## Formation energy and band gap of crystals of space group P1 that contain oxygen

Below are formation energy and band gap for 9 crystals of space group P1 that contain oxygen. The values were computed with PBEsol, using ABINIT. Unlike the other values, the mean atomic mass is not computed. It is derived from the formula. These calculations do not show whether all of these crystals can be made. Some exist only on paper.

| crystal | formation energy (eV/atom) | mean atomic mass (u) | band gap (eV) |
|---|---|---|---|
| Y2TaNbO8 | -3.2365 | 48.3 | 2.74 |
| Sc2TaNbO8 | -3.2157 | 41.0 | 2.75 |
| Sc2Al4GaInO12 | -2.8524 | 28.7 | 3.55 |
| ZrSiGe2O8 | -2.3082 | 32.7 | 4.18 |
| ScAlGa4In2O12 | -2.1879 | 38.6 | 2.38 |
| KNaGa2O4 | -1.8032 | 33.2 | 2.98 |
| Cs2BiSbO4 | -1.4314 | 82.6 | 2.18 |
| Li4Ge3SnN4O4 | -1.1898 | 30.3 | 2.78 |
| Li4GeSn3N4O4 | -1.0425 | 36.0 | 1.87 |

Of the crystals listed, ZrSiGe2O8 has the largest band gap and Li4GeSn3N4O4 the smallest. Crystals with a larger band gap mostly have a lower mean atomic mass. One exception: Y2TaNbO8, with band gap 2.74 eV, has a mean atomic mass of 48.3 u, while Li4GeSn3N4O4, with band gap 1.87 eV, has 36.0 u. So Y2TaNbO8 has the larger band gap but its mean atomic mass is higher.